The table below lists the density, density of states near the Fermi level and volume per atom of 12 crystals that contain rhenium, all calculated with PBE in GPAW.

```
crystal      structure  density (g/cm³)  DOS within 0.2 eV of the Fermi level (states/eV per atom)  volume per atom (Å³)
RuRe              R-3m            16.59                                                      1.014                  14.4
RuRe         CsCl type            16.28                                                      1.788                  14.7
ReMo              Cmmm            15.25                                                      0.936                  15.4
Ru3Re         P6_3/mmc            14.54                                                      0.724                  14.0
V2RuRe         Heusler            11.69                                                      0.980                  13.8
Y2Re4SiGeC2       Amm2            10.91                                                      0.498                  15.9
YRe2SiC           Cmcm            10.64                                                      0.448                  15.7
Re3P2S3          P-62m             9.83                                                      0.760                  15.1
TaReSi4           C2/m             9.53                                                      0.201                  13.9
ReP2          P6_3/mmc             8.63                                                      0.452                  15.9
NbReSi4           C2/m             7.80                                                      0.194                  13.9
Na2Re2AsP         P4mm             7.69                                                      0.500                  18.9
```

As a rule, though not a strict one, the density of states near the Fermi level increases along with the density. YRe2SiC and Na2Re2AsP run against this pattern. YRe2SiC has the higher density (10.64 g/cm³ vs. 7.69 g/cm³), and still its density of states near the Fermi level, 0.448 states/eV per atom, is lower than the 0.500 states/eV per atom found for Na2Re2AsP.

Another case runs against the tendency as well. Although the density of Y2Re4SiGeC2 (10.91 g/cm³) is higher than that of Re3P2S3 (9.83 g/cm³), the density of states near the Fermi level of Y2Re4SiGeC2 is lower than that of Re3P2S3, with 0.498 states/eV per atom against 0.760 states/eV per atom. At the top end of the density of states near the Fermi level values sits RuRe (CsCl type) with 1.788 states/eV per atom. At the bottom end is NbReSi4 with 0.194 states/eV per atom. For RuRe (R-3m) and RuRe (CsCl type) the density is nearly the same, 16.59 g/cm³ and 16.28 g/cm³, whereas the density of states near the Fermi level differs clearly: 1.014 states/eV per atom for RuRe (R-3m) and 1.788 states/eV per atom for RuRe (CsCl type).